### Table of electron affinity and band gap for films that contain zirconium

Below are electron affinity and band gap for 6 films that contain zirconium. Every value comes from revPBE calculations done in SIESTA 5.4.2. For the structures, a prior PBEsol relaxation was used.

```
crystal	crystal structure	film	electron affinity (eV)	band gap (eV)
ZrO2(100)	–	10 Å, O at the surface	3.4	3.599
ZrZnO3(11-20)	R3c	10.6 Å	3.0	3.390
ZrTiO4(100)	C2/m	15.2 Å	3.6	1.928
Zr2SO3(100)	–	10 Å, S at the surface	5.0	1.421
Zr2SeO3(100)	–	10 Å, Se at the surface	4.9	0.736
ZrSiC2(11-20)	P6_3mc	6.6 Å	2.4	0.709
```

Across these crystals, electron affinity and band gap do not follow each other in any evident way. Range of electron affinity: from 2.4 eV for ZrSiC2(11-20) up to 5.0 eV for Zr2SO3(100).